### Table of lattice parameter a, Poisson's ratio and transverse speed of sound: crystals of space group Cmm2

The table collects calculated lattice parameter a, Poisson's ratio and transverse speed of sound for 10 crystals of space group Cmm2. The method was GFN1-xTB, and the program tblite.

| crystal | a (Å) | Poisson's ratio | transverse speed of sound (km/s) |
|---|---|---|---|
| Si21Ge2Sn | 9.7052 | 0.3180 | 3.6 |
| In4As3P | 8.5553 | 0.3743 | 1.7 |
| Al2Ga2SbAs3 | 8.1555 | 0.3330 | 2.2 |
| Ga2In2AsP3 | 8.1500 | 0.3218 | 2.5 |
| Al2In2AsP3 | 8.1452 | 0.3463 | 2.4 |
| Si5Sn3 | 8.0148 | 0.3554 | 2.4 |
| Si5Sn2Pb | 7.9888 | 0.3610 | 2.1 |
| Si5GeSn2 | 7.9183 | 0.3052 | 2.8 |
| Si3Ge2PbC2 | 6.2504 | 0.3040 | 2.9 |
| Si3Ge2SnC2 | 6.1899 | 0.3248 | 3.2 |

Looking down the column for Poisson's ratio, we find the highest value for In4As3P (0.3743) and the lowest for Si3Ge2PbC2 (0.3040). There is a tendency for transverse speed of sound and Poisson's ratio to run in opposite directions: a higher transverse speed of sound generally comes with a lower Poisson's ratio.

Not every pair fits, however. For Si21Ge2Sn and Si3Ge2PbC2 the transverse speed of sound is 3.6 km/s and 2.9 km/s, and the Poisson's ratio is 0.3180 and 0.3040, so the higher transverse speed of sound here goes with the higher Poisson's ratio. A similar departure is seen with Si3Ge2SnC2 and Si5GeSn2. The transverse speed of sound of Si3Ge2SnC2 is higher than that of Si5GeSn2, 3.2 km/s against 2.8 km/s, but its Poisson's ratio, 0.3248, is higher than that of Si5GeSn2, which is 0.3052. The 4 crystals that contain germanium have a mean Poisson's ratio of 0.3130, the others one of 0.3486.